## A table of Young's modulus, bulk modulus, minimum direct gap and maximum zone-centre phonon frequency without LO shift for crystals that contain germanium

For 12 crystals that contain germanium, the Young's modulus, bulk modulus, minimum direct gap and maximum zone-centre phonon frequency without LO shift given below were calculated with LDA in CP2K.

```
crystal            Young's modulus (GPa)  bulk modulus (GPa)  minimum direct gap (eV)  max. phonon at Γ, no LO shift (cm⁻¹)
ZrGeO4 (I-4m2)                    156.32              189.76                      3.6                                   747
Si7Ge (Pmm2)                      158.71               94.19                      0.6                                   512
Si7Ge (Pm)                        156.91               94.02                      0.3                                   508
Si3Ge (P-4m2)                     156.09               91.50                      0.6                                   497
Si3Ge (R-3m)                      154.24               91.25                      0.4                                   526
Si3Ge5 (P-43m)                    145.15               82.56                      0.5                                   409
Si4GeSn (I-4m2)                   135.60               81.67                      0.3                                   473
Si2Ge3Sn (Imm2)                   128.37               74.68                      0.6                                   406
Al2GeSe (I-42d)                    86.81               62.96                      1.3                                   392
Sc2Ge2Se5 (P-3m1)                  64.66               45.48                      0.7                                   287
Ge2SnTe2Se (P3m1)                  71.54               45.14                      0.4                                   178
Y2Ge2Te5 (P-3m1)                   56.47               37.46                      0.9                                   197
```

Knowing the Young's modulus of a crystal in this set says little about its minimum direct gap. Of the crystals listed, 7 contain silicon. Their minimum direct gap averages 0.5 eV, that of the others 1.4 eV. ZrGeO4 and Si7Ge (Pm) are almost alike in Young's modulus, at 156.32 GPa and 156.91 GPa, while their values of minimum direct gap, 3.6 eV and 0.3 eV, are well apart.